Each row is one of 10 crystals of space group Pm that contain nitrogen. The columns give the band gap, density and formation energy. These are calculated values (rVV10, the unnamed code).

| crystal | band gap (eV) | density (g/cm³) | formation energy (eV/atom) |
|---|---|---|---|
| Na2C2SN2O | 3.49 | 1.804 | -0.72 |
| Ag2C2SN2O | 1.88 | 3.767 | -0.04 |
| Cu2C2SN2O | 1.86 | 2.932 | -0.10 |
| Au2C2SN2O | 1.55 | 5.662 | 0.05 |
| Al4B4PN7 | 0.39 | 2.535 | -0.81 |
| NbV2CN2 | 0.00 | 6.122 | -0.75 |
| Zr2NbCN2 | 0.00 | 6.628 | -0.97 |
| Al4B4AsN7 | 0.00 | 2.673 | -0.78 |
| NbW2CN2 | 0.00 | 11.993 | -0.40 |
| Ta2NbCN2 | 0.00 | 11.370 | -0.89 |

Compare the density and band gap columns. Mostly, where the density is higher, the band gap is smaller. Not all crystals follow it. Ag2C2SN2O has a higher density than Al4B4PN7, 3.767 g/cm³ versus 2.535 g/cm³. Its band gap, however, is larger: 1.88 eV versus 0.39 eV. Going down a group gives this series: Cu2C2SN2O 1.86 eV, Ag2C2SN2O 1.88 eV, Au2C2SN2O 1.55 eV. The band gap shows no steady rise or fall.